### Crystals of three elements and their volume per atom, density and formation energy

We ran LDA calculations in CP2K on 10 crystals of three elements, and what you see in the table are the resulting volume per atom, density and formation energy. You get the mean atomic mass straight from the formula, so it isn't a calculated result.

\begin{tabular}{lrrrr}
\hline
crystal & volume per atom (Å³) & density (g/cm³) & mean atomic mass (u) & formation energy (eV/atom) \\
\hline
Al4Sb3As (P3m1) & 26.8 & 4.2 & 68.5 & -0.24 \\
RbMgF3 (cubic perovskite) & 12.9 & 4.3 & 33.4 & -3.45 \\
AlB2Sb3 (P-6m2) & 21.7 & 5.3 & 69.0 & 0.54 \\
AlGaO3 (R32) & 8.9 & 5.4 & 28.9 & -2.75 \\
NiSnH3 (Cmcm) & 10.7 & 5.6 & 36.1 & 0.01 \\
VMoSi4 (Cmme) & 12.7 & 5.7 & 43.2 & -0.50 \\
In5Sb3As2 (Imm2) & 31.2 & 5.8 & 108.9 & -0.14 \\
Zn7GeO8 (Cm) & 10.2 & 6.7 & 41.1 & -1.47 \\
CdTe2C (R3m) & 23.3 & 6.8 & 94.9 & 0.91 \\
GaIn3O6 (R3) & 11.7 & 7.2 & 51.0 & -1.87 \\
\hline
\end{tabular}

- For volume per atom, the two ends are In5Sb3As2 at 31.2 Å³ and AlGaO3 at 8.9 Å³.
- A crystal with a higher mean atomic mass here usually also has a larger volume per atom, though it isn't a strict rule.
- Not every crystal fits, though. Zn7GeO8 has a mean atomic mass of 41.1 u against 33.4 u for RbMgF3, but its volume per atom, at 10.2 Å³, is smaller than the 12.9 Å³ of RbMgF3.
- Take the 3 crystals that contain antimony. Their mean volume per atom is 26.6 Å³. For the remaining crystals it's 12.9 Å³.